**Calculated density, mean nearest-neighbour distance and maximum zone-centre phonon frequency without LO shift for crystals of four elements**

I ran MACE-MPA-0+D3(BJ) calculations in MACE for 7 crystals of four elements and collected their density, mean nearest-neighbour distance and maximum zone-centre phonon frequency without LO shift in the table below. The mean atomic mass column comes straight from the formula, not from the calculations.

| crystal | structure | density (g/cm³) | mean atomic mass (u) | mean nearest-neighbour distance (Å) | max. phonon at Γ, no LO shift (cm⁻¹) |
|---|---|---|---|---|---|
| BaSrTeO | P4/mmm | 4.949 | 92.1 | 3.083 | 181 |
| AlGaIn3Sb5 | R3m | 5.400 | 105.0 | 2.720 | 300 |
| ScAl2InS6 | Cm | 3.303 | 40.6 | 2.355 | 428 |
| LuAgSeO | I4_1md | 8.666 | 94.5 | 2.300 | 495 |
| Ba2Ti3PbO9 | P4/mmm | 6.712 | 51.3 | 2.152 | 706 |
| AlAgPt3O8 | R3m | 9.156 | 65.2 | 2.023 | 629 |
| ZrTiSn2O6 | Pmm2 | 5.531 | 47.3 | 2.018 | 754 |

As a rule in this table, a higher maximum zone-centre phonon frequency without LO shift goes together with a smaller mean nearest-neighbour distance. An exception is Ba2Ti3PbO9: its maximum zone-centre phonon frequency without LO shift is higher than that of AlAgPt3O8 (706 cm⁻¹ against 629 cm⁻¹), yet its mean nearest-neighbour distance is larger (2.152 Å against 2.023 Å). Of all entries, ZrTiSn2O6 comes out with the highest maximum zone-centre phonon frequency without LO shift (754 cm⁻¹). The lowest maximum zone-centre phonon frequency without LO shift is that of BaSrTeO, at 181 cm⁻¹.